Computed mean nearest-neighbour distance, density, effective electron mass and effective hole mass of crystals that contain gallium

The table lists the mean nearest-neighbour distance, density, effective electron mass and effective hole mass of 9 crystals that contain gallium, which we calculate with HISS+SOC in the unnamed code.

| crystal | mean nearest-neighbour distance (Å) | density (g/cm³) | electron mass (mₑ) | hole mass (mₑ) |
|---|---|---|---|---|
| Ga5As4P (Imm2) | 2.4060 | 5.1 | 0.1 | 0.168 |
| Al3Ga2InSb6 (P3m1) | 2.6672 | 5.0 | 0.1 | 0.167 |
| Al5GaIn2Sb4As4 (P1) | 2.5275 | 4.6 | 0.3 | 0.207 |
| Al5Ga2InSb4As4 (P1) | 2.5198 | 4.5 | 0.3 | 0.210 |
| LiGaSe2 (I-42d) | 2.4344 | 4.2 | 0.3 | 0.446 |
| Li2Ga2Se3S (C2) | 2.3609 | 4.0 | 0.3 | 0.487 |
| LiGaSeS (I2_12_12_1) | 2.3477 | 3.7 | 0.3 | 0.539 |
| Al3Ga2InP6 (P3m1) | 2.3746 | 3.4 | 0.3 | 0.409 |
| Li2Ga2SeS3 (C2) | 2.3224 | 3.3 | 0.3 | 0.573 |

Al3Ga2InSb6 shows the largest mean nearest-neighbour distance in the table (2.6672 Å), while Li2Ga2SeS3 shows the smallest (2.3224 Å). A larger mean nearest-neighbour distance tends to go with a smaller effective hole mass in this set. Al5Ga2InSb4As4 and Ga5As4P run against this tendency: Al5Ga2InSb4As4 has the larger mean nearest-neighbour distance of the two (2.5198 Å against 2.4060 Å), yet its effective hole mass, 0.210 mₑ, is larger than that of Ga5As4P, 0.168 mₑ.